## Calculated density of states near the Fermi level and defect formation energy of fluorine interstitials

The table lists the density of states near the Fermi level and defect formation energy of 7 fluorine interstitials, calculated with rev-vdW-DF2 in VASP.

| crystal | crystal structure | defect | DOS within 0.4 eV of the Fermi level (states/eV per atom) | defect formation energy (eV) |
|---|---|---|---|---|
| Hf2TeSeS2 | Pm | F interstitial, cell of 25 atoms | 0.17 | -2.5 |
| TiMoSe2S2 | P3m1 | F interstitial, cell of 25 atoms | 0.23 | -2.5 |
| TaWSe4 | P-6m2 | F interstitial, cell of 25 atoms | 0.24 | -1.1 |
| HfTe2 | CdI2 type | F interstitial, −2.4% biaxial strain in the (0001) plane, cell of 28 atoms | 0.30 | -2.2 |
| TiMoTe4 | P-6m2 | F interstitial, +1.5% biaxial strain in the (0001) plane, cell of 25 atoms | 0.42 | -2.9 |
| ZrWSb2Cl2 | P-6m2 | F interstitial, cell of 25 atoms | 0.46 | -2.6 |
| TiWTe2Se2 | P-6m2 | F interstitial, cell of 25 atoms | 0.48 | -1.7 |

Of all entries, the F interstitial in TaWSe4 has the highest defect formation energy, -1.1 eV, and the F interstitial in TiMoTe4 the lowest, -2.9 eV. Across the table, knowing the density of states near the Fermi level of a crystal says little about its defect formation energy.